# Crystals of space group R-3c compared by elastic constant C44, elastic constant C13, bulk modulus and Young's modulus

Here we compare 19 crystals of space group R-3c by their elastic constant C44, elastic constant C13, bulk modulus and Young's modulus. All values come from calculations with MACE-MPA-0 in MACE 0.3.16.

| crystal | C44 (GPa) | C13 (GPa) | bulk modulus (GPa) | Young's modulus (GPa) |
|---|---|---|---|---|
| AlGaSe3 | 13.5 | 26 | 50 | 51.0 |
| ZnSe3C | 9.8 | 26 | 39 | 30.6 |
| AlGaS3 | 22.0 | 35 | 72 | 79.6 |
| AlInS3 | 24.0 | 40 | 76 | 65.5 |
| CuBiO3 | 43.5 | 55 | 78 | 88.2 |
| ZnSiO3 | 24.6 | 55 | 106 | 98.6 |
| LaAl7Au3 | 60.8 | 68 | 109 | 137.4 |
| LiBiO3 | 55.8 | 70 | 105 | 130.6 |
| Al5Ni | 16.4 | 81 | 96 | 57.2 |
| GaBO3 | 73.7 | 89 | 185 | 251.2 |
| Al5Co | 28.8 | 90 | 106 | 82.3 |
| Zr3N | 60.0 | 92 | 135 | 146.7 |
| CdGeO3 | 61.5 | 92 | 177 | 206.2 |
| AlBO3 | 94.8 | 93 | 216 | 321.0 |
| LaAlO3 | 103.4 | 97 | 189 | 264.2 |
| In2O3 | 60.4 | 102 | 152 | 163.8 |
| Al2O3 | 131.8 | 112 | 232 | 357.5 |
| Ga2O3 | 70.5 | 114 | 195 | 219.9 |
| Cu5W | 42.5 | 119 | 183 | 143.5 |

In most cases, a crystal with a higher elastic constant C13 also shows a higher bulk modulus. Cu5W runs against this tendency: its elastic constant C13 is higher than that of AlBO3 (119 GPa against 93 GPa), yet its bulk modulus is lower (183 GPa against 216 GPa).

In the series Al2O3 112 GPa, Ga2O3 114 GPa, In2O3 102 GPa, only one element changes, moving down its group, but the elastic constant C13 neither rises nor falls throughout. Zr3N and AlBO3 have nearly the same elastic constant C13 (92 GPa and 93 GPa) but clearly different bulk moduli (135 GPa and 216 GPa).